Table of volume per atom and density for crystals of space group Pm

The following table gives calculated values for 13 crystals of space group Pm: the volume per atom and density, obtained with r2SCAN in VASP. The mean atomic mass is not a result of the calculations. It follows directly from the chemical formula.

\begin{tabular}{lrrr}
\hline
crystal & mean atomic mass (u) & volume per atom (Å³) & density (g/cm³) \\
\hline
Ge3PbTe4 & 116.9 & 30.16 & 6.438 \\
In3Tl5C6 & 102.7 & 18.50 & 9.220 \\
In2BSb2As & 93.1 & 26.90 & 5.750 \\
Hf2TiIrSi4 & 88.7 & 15.59 & 9.444 \\
Al5InSb6 & 81.7 & 30.41 & 4.461 \\
AlIn7Sb2N6 & 72.4 & 19.44 & 6.183 \\
Ga6Sb2AsP3 & 69.1 & 23.29 & 4.929 \\
TaNbW2O8 & 64.1 & 11.44 & 9.306 \\
La3In4BiO12 & 63.8 & 14.05 & 7.546 \\
Ti4Ni3PtSi4 & 56.2 & 13.44 & 6.950 \\
Ti5Nb2NiSi8 & 44.3 & 14.76 & 4.981 \\
Si3GeSn2N8 & 36.2 & 12.38 & 4.850 \\
Si2SnN4 & 33.0 & 12.19 & 4.493 \\
\hline
\end{tabular}

Of the crystals in the table, Al5InSb6 has the largest volume per atom (30.41 Å³) and TaNbW2O8 has the smallest volume per atom (11.44 Å³). On the whole, the volume per atom and the mean atomic mass rise together: where the volume per atom is larger, the mean atomic mass is mostly higher too.

The trend does not hold for Al5InSb6 and In3Tl5C6. Although Al5InSb6 has the larger volume per atom, 30.41 Å³ compared with 18.50 Å³, its mean atomic mass of 81.7 u is lower than that of In3Tl5C6, 102.7 u. Another case is Ga6Sb2AsP3 against Hf2TiIrSi4. With 23.29 Å³, Ga6Sb2AsP3 has a larger volume per atom than Hf2TiIrSi4, which has 15.59 Å³. Even so, the mean atomic mass of Ga6Sb2AsP3, 69.1 u, is lower than that of Hf2TiIrSi4, 88.7 u. Although Ge3PbTe4 and Al5InSb6 are nearly equal in volume per atom, 30.16 Å³ against 30.41 Å³, they differ clearly in mean atomic mass, 116.9 u against 81.7 u.